The table below lists the band gap and effective electron mass of 7 crystals of three elements. All values were calculated with LDA in CP2K 2026.2. The crystal structures were relaxed beforehand with rev-vdW-DF2, a different method from the one used for the values here.

```
crystal  structure  band gap (eV)  electron mass (mₑ)
GePbO2          Cm          1.382               0.368
MgSnO2        Aem2          1.044               0.375
MgSn5O6       P4mm          0.626               0.389
Mg3GeO4         Cm          1.929               0.417
InB2N3        Cmcm          0.487               0.429
MoTeSe      P6_3mc          0.621               0.535
InB7N8        Cmm2          2.469               0.735
```

Knowing the effective electron mass of a crystal here tells one little about its band gap. The band gap ranges from 0.487 eV for InB2N3 to 2.469 eV for InB7N8.